**Computed values for crystals of two elements: formation energy and volume per atom**

The following table contains the formation energy and volume per atom of 18 crystals of two elements. None of the values are measured. They were obtained from calculations with PBEsol in VASP.

\begin{tabular}{lrr}
\hline
crystal & formation energy (eV/atom) & volume per atom (Å³) \\
\hline
Ta2O5 (Pmm2) & -2.8736 & 12.39 \\
VO2 (I4/mmm) & -2.3726 & 23.16 \\
SnS (rock salt) & -0.4557 & 23.65 \\
Ga6O (R-3m) & -0.3161 & 20.43 \\
Ti2Pt (Immm) & -0.3118 & 16.14 \\
ZnNi (CsCl type) & -0.2566 & 11.51 \\
V3Ge (Cu3Au type) & -0.2489 & 13.14 \\
OsAs2 (Pnnm) & -0.2453 & 16.87 \\
ScCu (Cmcm) & -0.2323 & 17.09 \\
Nb2W3 (C2/m) & -0.0676 & 16.28 \\
NiSi (P6\_3/mmc) & -0.0432 & 14.96 \\
CrH2 (fluorite) & -0.0299 & 5.51 \\
Ga5Cd3 (Pmm2) & 0.0480 & 19.23 \\
Hg5Sb (R32) & 0.0882 & 24.08 \\
Ge7Pb5 (C2) & 0.1976 & 25.12 \\
LiNb (Pmma) & 0.4942 & 17.08 \\
Ge2C (Imma) & 0.5315 & 15.00 \\
GeC7 (P-43m) & 0.6839 & 7.15 \\
\hline
\end{tabular}

In this set, GeC7 stands at the top in formation energy, with 0.6839 eV/atom, and Ta2O5 at the bottom, with -2.8736 eV/atom. In this table, the volume per atom and the formation energy show no clear relation to each other. The mean formation energy is -1.8541 eV/atom among the 3 crystals that contain oxygen and 0.0101 eV/atom among those that do not.